## Calculated band gaps of crystals that contain germanium

For 7 crystals that contain germanium, the band gaps were obtained from revPBE calculations carried out with FLEUR, and the results are collected in the following table. The crystal structures used in these calculations had previously been relaxed with PBE. The mean atomic mass is obtained from the formula, not from the computational results.

| crystal | mean atomic mass (u) | band gap (eV) |
|---|---|---|
| MoGePbO6 (P312) | 52.42 | 0.79 |
| Ge3C (P-4m2) | 57.48 | 0.00 |
| PtGe (zinc blende) | 133.86 | 0.00 |
| SiGe3O8 (P2/m) | 31.16 | 1.93 |
| BaMoGeO6 (P312) | 44.66 | 1.72 |
| SiGe (R-3m) | 50.36 | 0.43 |
| SiGe (Imm2) | 50.36 | 0.61 |

As a rule, those crystals whose mean atomic mass is higher have a band gap that is smaller. An exception is MoGePbO6 compared with SiGe (R-3m). Its mean atomic mass is higher: 52.42 u versus 50.36 u. Its band gap is larger: 0.79 eV versus 0.43 eV. The 3 crystals that contain oxygen have a mean band gap of 1.48 eV, compared with 0.26 eV for the others.

Measured band gaps are usually larger than those obtained with revPBE.